**Calculated Young's modulus and elastic constant C11 for crystals of three elements**

The table lists the Young's modulus and elastic constant C11 of 7 crystals of three elements, calculated with SevenNet-0 in SevenNet 0.13.0. One column is not a calculated result: the mean atomic mass, which is fixed by the formula.

```
crystal           mean atomic mass (u)  Young's modulus (GPa)  C11 (GPa)
RuWO4 (I4_1md)                      58                  161.7        411
PtIrO4 (P-42_1m)                    75                  156.5        245
TiTaW2 (F-43m)                     149                   88.1        276
Zn3CdS4 (P-43m)                     55                   69.2         88
Ba3SeO2 (P-3m1)                     87                   60.2         79
TaCdSe2 (P-6m2)                    113                   58.2         96
HfNbCl6 (Fm-3m)                     61                   41.4         93
```

The Young's modulus ranges from 41.4 GPa for HfNbCl6 to 161.7 GPa for RuWO4. A higher Young's modulus mostly goes with a higher elastic constant C11 in this table. The tendency does not hold for Zn3CdS4 and TaCdSe2: Zn3CdS4 has the higher Young's modulus, 69.2 GPa against 58.2 GPa, but a lower elastic constant C11, 88 GPa against 96 GPa. Splitting the table, the 3 crystals that contain oxygen give a mean Young's modulus of 126.1 GPa and the remaining ones 64.2 GPa.